Listed below are 8 films with (10-10) faces together with their work function and surface energy. All values were obtained from PBE calculations performed in SIESTA.

```
crystal         crystal structure    film  work function (eV)  surface energy (J/m²)
HfTa2C3(10-10)              P-3m1   8.3 Å               4.128                  3.763
TiS(10-10)              NiAs type   5.6 Å               3.736                  0.975
TaNb2N3(10-10)                R32   8.9 Å               3.784                  3.099
HfMoP(10-10)                P-62m  12.0 Å               3.479                  2.349
Ti(10-10)                  P6/mmm   6.6 Å               2.920                  2.673
CuSn(10-10)             NiAs type   3.6 Å               4.099                  0.778
Sc2VN3(10-10)               P-3m1  13.3 Å               2.580                  2.456
GaAg2(10-10)                P-62m   6.8 Å               4.337                  0.850
```

HfTa2C3(10-10) shows the highest surface energy in the set, 3.763 J/m², while CuSn(10-10) shows the lowest, 0.778 J/m². The work function does not follow the surface energy in any evident way within this set.